The table below lists electronic permittivity and formation energy for 8 crystals of space group Pm, all calculated at the PBEsol level with VASP 6.6.1.

```
crystal     electronic relative permittivity  formation energy (eV/atom)
MgZnO2                                  3.87                     -2.0884
ZnBe2CdO4                               4.41                     -1.8923
Al3In2B3N8                              5.92                     -0.7522
Al4SeS3                                 6.32                     -0.7514
Zn3CdSeS3                               6.39                     -0.7178
Ga4SeS3                                 7.71                     -0.5567
AlGaAsP                                10.34                     -0.4206
In4SeS3                                11.39                     -0.5116
```

Among these crystals, In4SeS3 has the highest electronic permittivity (11.39) and MgZnO2 the lowest (3.87). Looking across the table, electronic permittivity and formation energy tend to rise together, although the trend is not strict. For In4SeS3 and AlGaAsP, things go the other way: In4SeS3 leads in electronic permittivity with 11.39 against 10.34, but its formation energy is lower, at -0.5116 eV/atom compared with -0.4206 eV/atom.